The following table contains the densities of states near the Fermi level of 9 crystals of four elements. These values were obtained by calculation with rev-vdW-DF2, run in VASP 6.6.1. The column of mean atomic mass followed from the formula alone and was not part of the calculated results.

| crystal | structure | DOS within 0.2 eV of the Fermi level (states/eV per atom) | mean atomic mass (u) |
|---|---|---|---|
| GePbAsP | R3m | 0.34 | 96 |
| Cu2Ge2TeSe3 | Pm | 0.43 | 80 |
| HfTiSe2S2 | P2/m | 0.15 | 75 |
| ReWMoS6 | Cm | 0.48 | 73 |
| TiW2Se3S3 | P3m1 | 0.35 | 83 |
| NbSnTe2Se2 | P2/m | 0.41 | 104 |
| Mg2CuCl2O2 | I4/mmm | 0.13 | 31 |
| GaAuIN | R3m | 0.34 | 102 |
| TaMoSnSe6 | P3m1 | 0.40 | 97 |

The highest density of states near the Fermi level in the table was that of ReWMoS6 (0.48 states/eV per atom), and the lowest was that of Mg2CuCl2O2 (0.13 states/eV per atom). The mean atomic mass and the density of states near the Fermi level did not appear to be related in any clear way for these crystals.